This entry collects 6 crystals that contain oxygen. For each one I list the mean nearest-neighbour distance, minimum direct gap and density, calculated in the unnamed code at the HSEsol level.

| crystal | mean nearest-neighbour distance (Å) | minimum direct gap (eV) | density (g/cm³) |
|---|---|---|---|
| ZrSiO4 (I4_1/amd) | 1.6997 | 6.9 | 4.7 |
| AlCuO2 (P6_3/mmc) | 1.8545 | 3.9 | 5.2 |
| TiSnO4 (P2_12_12_1) | 1.9316 | 4.4 | 5.6 |
| HfTiO4 (P2_12_12_1) | 1.9436 | 4.2 | 6.9 |
| InAgO2 (R-3m) | 2.0824 | 2.6 | 7.4 |
| LaLuO3 (Pnma) | 2.2233 | 6.4 | 8.4 |

Sorted by the density, the crystals stand in exactly the same order as sorted by the mean nearest-neighbour distance. The mean nearest-neighbour distance runs from 1.6997 Å for ZrSiO4 up to 2.2233 Å for LaLuO3.